This table covers 6 crystals that contain lead. Their density, elastic constant C44 and longitudinal speed of sound were calculated in CP2K at the PBE level.

```
crystal    structure  density (g/cm³)  C44 (GPa)  longitudinal speed of sound (km/s)
SnPb3            R3m              7.3      10.15                               2.424
LiPb       CsCl type              7.6      13.76                               2.481
GePb2C           R3m              7.8      19.60                               3.097
Cd2PbSe3       P-3m1              7.2      29.12                               3.546
Pb2TeSe         R-3m              7.9      39.58                               3.149
ZrSnPb2O6     P4/mmm              8.2      72.63                               5.520
```

Crystals with a higher elastic constant C44 tend to have a higher density as well. Despite an elastic constant C44 of 29.12 GPa, higher than the 13.76 GPa of LiPb, Cd2PbSe3 has a density of 7.2 g/cm³, which is lower than the 7.6 g/cm³ of LiPb. The highest density in the table belongs to ZrSnPb2O6 (8.2 g/cm³), the lowest to Cd2PbSe3 (7.2 g/cm³).